Calculated values for point defects in crystals that contain germanium: change in volume per atom and distance to the site's neighbours

The table that follows gives calculated values of change in volume per atom and distance to the site's neighbours for 19 point defects in crystals that contain germanium. All calculations were run in MACE with MACE-MPA-0.

<table>
<tr><th>crystal</th><th>crystal structure</th><th>defect</th><th>change in volume (%)</th><th>mean distance to neighbours (Å)</th></tr>
<tr><td>SiGe2Pb</td><td>P-4m2</td><td>B-doped, cell of 32 atoms</td><td>-2.8</td><td>2.122</td></tr>
<tr><td>Ge2TeS</td><td>Pm</td><td>12.5% Sb</td><td>-0.9</td><td>2.885</td></tr>
<tr><td>GeNi2O4</td><td>spinel</td><td>Ga-doped, cell of 28 atoms</td><td>-0.4</td><td>1.885</td></tr>
<tr><td>GeTe</td><td>R3m</td><td>Sb-doped, cell of 32 atoms</td><td>-0.4</td><td>2.983</td></tr>
<tr><td>Si5Ge2Sn3</td><td>R3m</td><td>6.67% P</td><td>-0.4</td><td>2.434</td></tr>
<tr><td>Ge</td><td>P4_32_12</td><td>Mn-doped, cell of 48 atoms</td><td>-0.4</td><td>2.525</td></tr>
<tr><td>MoSiGe</td><td>Cmcm</td><td>25% W</td><td>-0.2</td><td>2.677</td></tr>
<tr><td>Fe3Ge</td><td>P6_3/mmc</td><td>5.56% Ni</td><td>-0.1</td><td>2.574</td></tr>
<tr><td>Zr3Ge3N8</td><td>R-3m</td><td>O-doped, cell of 28 atoms</td><td>0.2</td><td>2.182</td></tr>
<tr><td>Si5Ge3</td><td>Cmm2</td><td>5% Ga</td><td>0.6</td><td>2.423</td></tr>
<tr><td>Si2GeSn</td><td>P-4m2</td><td>6.25% Al</td><td>0.6</td><td>2.571</td></tr>
<tr><td>In2Ge2O7</td><td>Fd-3m</td><td>Pb-doped, cell of 44 atoms</td><td>1.6</td><td>2.296</td></tr>
<tr><td>SiGeSn</td><td>P3m1</td><td>Bi-doped, cell of 36 atoms</td><td>1.7</td><td>2.718</td></tr>
<tr><td>SiGe2Sn</td><td>Pm</td><td>Sb-doped, cell of 24 atoms</td><td>2.0</td><td>2.733</td></tr>
<tr><td>Ni2Ge</td><td>P6_3/mmc</td><td>Au-doped, cell of 36 atoms</td><td>2.2</td><td>2.709</td></tr>
<tr><td>SiGeN2O</td><td>Cm</td><td>25% Al</td><td>2.9</td><td>1.828</td></tr>
<tr><td>Si3Ge3N8</td><td>C2</td><td>In-doped, cell of 28 atoms</td><td>2.9</td><td>2.102</td></tr>
<tr><td>Pt4Si3Ge</td><td>Pm</td><td>16.7% In</td><td>3.7</td><td>2.773</td></tr>
<tr><td>Pd3PtSi2Ge2</td><td>Pm</td><td>25% Pb</td><td>4.7</td><td>2.827</td></tr>
</table>

Within this set, Pd3PtSi2Ge2 with 25% Pb shows the largest change in volume per atom and B-doped SiGe2Pb the smallest. No clear relation between distance to the site's neighbours and change in volume per atom emerges from this table. Consider B-doped SiGe2Pb and In-doped Si3Ge3N8. Their distance to the site's neighbours is practically the same, 2.122 Å against 2.102 Å, but their change in volume per atom is not, at -2.8 % against 2.9 %.